Crystals of space group R3m: calculated density and density of states near the Fermi level

We consider 16 crystals of space group R3m. Their density and density of states near the Fermi level were calculated at the PBE level with VASP 6.6.1 and are listed in the table. Unlike the other columns, the mean atomic mass is fixed by the formula and was not calculated.

```
crystal      density (g/cm³)  mean atomic mass (u)  DOS within 0.2 eV of the Fermi level (states/eV per atom)
InPd5Sn               10.124                109.38                                                      0.508
GaAg3Pd3Sb             9.998                104.29                                                      0.350
Ni3Ag3Sn2              9.462                 92.14                                                      0.551
Ni2Cu3AgSn2            9.151                 81.66                                                      0.414
Mn2CoAgSb2             7.520                 86.70                                                      0.341
NbTlGeC                7.305                 95.48                                                      0.410
Li4CuAgBi2             6.834                 77.14                                                      0.059
Zn2CdCu2O5             5.786                 45.03                                                      0.611
AlB4Sb5                5.523                 67.90                                                      0.115
Ge9Pb                  5.499                 86.09                                                      0.098
In4AsP2N               5.175                 76.27                                                      0.086
MgZn2Cu2O5             4.977                 36.22                                                      0.632
CdCuS2                 4.611                 60.02                                                      0.605
Mg2Cu3O5               4.471                 31.92                                                      0.742
Si5Ge2C                3.318                 37.21                                                      0.081
K2Ba3Sr3               2.493                 94.13                                                      1.414
```

As a rule, though not without exceptions, the crystals with the higher densities also show the higher mean atomic masses. An example that departs from the trend is Zn2CdCu2O5. Its density of 5.786 g/cm³ lies above the 2.493 g/cm³ of K2Ba3Sr3, yet its mean atomic mass is lower: 45.03 u against 94.13 u. The lower density of K2Ba3Sr3 compared with Zn2CdCu2O5, despite its heavier atoms, follows from the volume per atom. Each atom in K2Ba3Sr3 occupies 62.7 Å³, while in Zn2CdCu2O5 it occupies only 12.9 Å³, and since density is mean atomic mass over volume per atom, this outweighs the difference in mass.

It should be kept in mind that these calculations do not establish whether every crystal listed can be made. Some exist only on paper.